Band gap and lattice parameter a for a set of crystals of space group C2/m that contain oxygen

Each row holds one of 8 crystals of space group C2/m that contain oxygen, together with its band gap and lattice parameter a. The values come from r2SCAN calculations run in the unnamed code.

| crystal | band gap (eV) | a (Å) |
|---|---|---|
| ScAlIn2O6 | 2.205 | 9.27 |
| In2O3 | 1.558 | 12.12 |
| Ga2O3 | 3.023 | 12.26 |
| ThZr2O6 | 5.019 | 10.69 |
| Pb2SO5 | 3.609 | 13.81 |
| Al2O3 | 5.551 | 11.81 |
| ScAlGa2O6 | 2.498 | 9.06 |
| ThTi2O6 | 3.438 | 9.85 |

Sorting the entries by lattice parameter a does not put them in any recognisable order of band gap.